The table below lists the mean nearest-neighbour distances of 11 crystals of 5 elements, calculated with PBEsol in VASP 6.6.1. The mean atomic mass column is derived from the formula of each crystal, not calculated.

| crystal | structure | mean atomic mass (u) | mean nearest-neighbour distance (Å) |
|---|---|---|---|
| KBe2BH2O3 | R32 | 13 | 1.56 |
| Li4Ti2SiSnO10 | P-4m2 | 24 | 1.82 |
| Si4GeSn2PbC4 | Cm | 56 | 2.06 |
| Rb2NaTi2AgO6 | C2 | 41 | 2.08 |
| SrCaZrNbO6 | F-43m | 41 | 2.17 |
| Zr3HfNbC3N2 | Imm2 | 61 | 2.26 |
| ZrHfCo2Ni2Si4 | C222 | 62 | 2.36 |
| Li2HgSiTeSe3 | Cc | 76 | 2.41 |
| LiIn2BiSeS | Imm2 | 93 | 2.58 |
| CdAg2SnTe2Se2 | Aem2 | 108 | 2.63 |
| Cs2InAgBr5Cl | I4mm | 92 | 2.88 |

The mean nearest-neighbour distance ranges from 1.56 Å for KBe2BH2O3 to 2.88 Å for Cs2InAgBr5Cl. As a rule, though not without exception, a crystal with a larger mean nearest-neighbour distance also has a higher mean atomic mass. Compare SrCaZrNbO6 and Si4GeSn2PbC4: the mean nearest-neighbour distance is 2.17 Å for SrCaZrNbO6 and 2.06 Å for Si4GeSn2PbC4, so SrCaZrNbO6 has the larger mean nearest-neighbour distance. Its mean atomic mass, however, is lower: 41 u against 56 u.